## Change in volume per atom and distance to the site's neighbours of point defects in crystals that contain tin

Below are calculated values of change in volume per atom and distance to the site's neighbours for 8 point defects in crystals that contain tin. The calculations used r2SCAN in VASP 6.6.1.

| crystal | crystal structure | defect | change in volume (%) | mean distance to neighbours (Å) |
|---|---|---|---|---|
| Si2GeSnO8 | P1 | B-doped, cell of 24 atoms | −7.4 | 1.46 |
| ZnSnSb2 | I-42d | Ag-doped, cell of 32 atoms | 0.4 | 2.69 |
| Sr3Sn2O7 | Cmcm | Sb-doped, cell of 24 atoms | 1.7 | 2.05 |
| Mo3Sn | Pm-3n | Pb-doped, cell of 32 atoms | 0.4 | 2.88 |
| Si2SnN4 | Pm | Sb-doped, cell of 28 atoms | 1.7 | 2.03 |
| Cd2SnSe2S | P3m1 | 25% Ga | −1.7 | 2.79 |
| In2AuSn2 | C222 | 25% As | −2.7 | 2.80 |
| Si3Sn5 | Cm | 10% C | −8.9 | 2.31 |

The distance to the site's neighbours is largest for Pb-doped Mo3Sn, with 2.88 Å. It is smallest for B-doped Si2GeSnO8, with 1.46 Å. In this set, the change in volume per atom does not follow the distance to the site's neighbours in any clear way. The mean distance to the site's neighbours is 1.93 Å for the 3 crystals that contain silicon. It is 2.64 Å for the remaining ones.